Crystals of space group I4/mmm: electronic permittivity and Poisson's ratio

Below are the electronic permittivity and Poisson's ratio of 6 crystals of space group I4/mmm. We calculated them with PBEsol, using VASP 6.6.1. Bear in mind that the mean atomic mass is not a computed value. The formula fixes it.

```
crystal,mean atomic mass (u),electronic relative permittivity,Poisson's ratio
K2CaH4,17,3.03,0.2139
Na6SeS2,31,3.70,0.2423
K2SrNb2O7,39,4.59,0.2634
Cs2SnBr2Cl4,76,3.17,0.2643
K6SeS2,42,3.23,0.2860
Zn2CdBr4F2,67,3.76,0.3210
```

Of all the crystals here, Zn2CdBr4F2 has the highest Poisson's ratio: 0.3210. At the other end sits K2CaH4, with 0.2139. Here mean atomic mass and Poisson's ratio mostly rise together. A higher mean atomic mass usually comes with a higher Poisson's ratio. Compare Cs2SnBr2Cl4 and K6SeS2. Cs2SnBr2Cl4 has the higher mean atomic mass, 76 u against 42 u. But its Poisson's ratio, 0.2643, is lower than the 0.2860 of K6SeS2.